A table of computed formation energy and mean nearest-neighbour distance for crystals that contain titanium

This table gives computed formation energy and mean nearest-neighbour distance for 12 crystals that contain titanium. The calculations used PBEsol as implemented in VASP.

```
crystal,structure,formation energy (eV/atom),mean nearest-neighbour distance (Å)
Ti2Ru2AsP,P-6,-0.8935,2.4455
TiMo2,Fmmm,-0.0786,2.6702
Ti3P2N2,P2_1/m,-1.0314,2.0319
BaLiTiNbO6,F-43m,-2.8836,2.1304
ZrHfTiSnO8,C222,-2.9817,2.0095
TiTaB2,R-3m,-0.5442,2.2557
Ti2TaRu3,Cmmm,-0.6117,2.6570
ZrTiAs2,P3m1,-1.0921,2.5885
TiW3N2,Imm2,-0.6239,2.0914
CaTi2PbO6,Cmcm,-2.8246,2.0697
Ti3TaAl8,Cm,-0.3949,2.7059
ZrTi2NiSi4,Pm,-0.6183,2.4148
```

- The formation energy reaches its maximum of -0.0786 eV/atom for TiMo2. Its minimum, -2.9817 eV/atom, belongs to ZrHfTiSnO8.
- We observe a positive trend between the formation energy and the mean nearest-neighbour distance. Exceptions may occur.
- An exception appears for Ti3P2N2 and BaLiTiNbO6. Their formation energies are -1.0314 eV/atom and -2.8836 eV/atom, so the formation energy of Ti3P2N2 is higher. Their mean nearest-neighbour distances are 2.0319 Å and 2.1304 Å, so the mean nearest-neighbour distance of Ti3P2N2 is smaller.
- TiTaB2 and ZrTiAs2 form one more exception. The higher formation energy belongs to TiTaB2 (-0.5442 eV/atom, compared with -1.0921 eV/atom for ZrTiAs2). The mean nearest-neighbour distance of TiTaB2, at 2.2557 Å, is smaller than the 2.5885 Å found for ZrTiAs2.
- Ti2TaRu3 and TiW3N2 nearly match in formation energy (-0.6117 eV/atom against -0.6239 eV/atom). In mean nearest-neighbour distance they differ clearly (2.6570 Å against 2.0914 Å).
- The mean formation energy is -2.8966 eV/atom over the 3 crystals that contain oxygen. It is -0.6543 eV/atom over the remaining crystals.